## Calculated net spin moment per atom and degree of spin polarisation near the Fermi level for crystals of space group P-6m2

Each row of the table is one of 11 crystals of space group P-6m2, and the columns give the net spin moment per atom and degree of spin polarisation near the Fermi level. These numbers were not measured but calculated, with PBE in FLEUR. The crystal structures used here were relaxed beforehand with a different method, PBEsol.

| crystal | net moment per atom (μB) | degree of spin polarisation (%) |
|---|---|---|
| CoNi2Pd | 0.84 | 70.44 |
| FeCo2Pd | 1.55 | 67.81 |
| Co2CuAg | 0.82 | 67.74 |
| Fe2AsBr | 0.92 | 50.03 |
| CoCu2Ag | 0.42 | 48.66 |
| FeNiIr2 | 0.35 | 35.16 |
| ZrTiN2 | 0.13 | 24.24 |
| CoNi4Cu5 | 0.18 | 23.53 |
| Fe2TeSe | 0.83 | 22.61 |
| Co3Pt2Re3 | 0.34 | 20.49 |
| Ru4SiGe | 0.15 | 18.28 |

The crystal with the largest net spin moment per atom is FeCo2Pd (1.55 μB), and the one with the smallest net spin moment per atom is ZrTiN2 (0.13 μB). As a rule, crystals with a higher degree of spin polarisation near the Fermi level also have a larger net spin moment per atom, though the rule does not hold in every case. We can see an exception when we compare FeNiIr2 with Fe2TeSe. FeNiIr2 has the higher degree of spin polarisation near the Fermi level (35.16 % against 22.61 %), and yet its net spin moment per atom of 0.35 μB is smaller than the 0.83 μB of Fe2TeSe. It is instructive to compare FeCo2Pd with Co2CuAg. Their degree of spin polarisation near the Fermi level is almost the same (67.81 % and 67.74 %), yet the net spin moment per atom is 1.55 μB for FeCo2Pd and 0.82 μB for Co2CuAg. The 4 crystals that contain iron have a mean net spin moment per atom of 0.91 μB, while the rest have a mean of 0.41 μB.